The table below covers 6 point defects in crystals that contain phosphorus. The maximum atomic spin moment, distance to the site's neighbours, gap between filled and empty levels and change in volume per atom in it were calculated with HSE06, using the unnamed code.

```
crystal    crystal structure                      defect  max. spin moment of an atom (μB)  mean distance to neighbours (Å)  gap between filled and empty levels (eV)  change in volume (%)
CdSiP2                 I-42d  Fe-doped, cell of 40 atoms                             3.507                            2.441                                       1.8                −0.937
Cu2AgPS4              Pmn2_1  Pb-doped, cell of 32 atoms                             0.221                            2.758                                       0.8                 5.170
KPH2O4                  Fdd2  Si-doped, cell of 32 atoms                             0.405                            1.631                                       2.2                 2.831
InP                 wurtzite  Ta-doped, cell of 36 atoms                             1.023                            2.465                                       0.5                −0.375
CuPN2                  I-42d  Pd-doped, cell of 64 atoms                             0.676                            2.198                                       2.2                 0.762
Na3InP2O8               C2/m  Ge-doped, cell of 56 atoms                             0.761                            1.746                                       2.1                 1.576
```

Now compare maximum atomic spin moment with change in volume per atom: crystals with a larger maximum atomic spin moment mostly have a smaller change in volume per atom. Against the trend, Ge-doped Na3InP2O8 has a larger maximum atomic spin moment than Pd-doped CuPN2, 0.761 μB against 0.676 μB, and a change in volume per atom that is larger, 1.576 % against 0.762 %. For maximum atomic spin moment, the two ends are Fe-doped CdSiP2 at 3.507 μB and Pb-doped Cu2AgPS4 at 0.221 μB.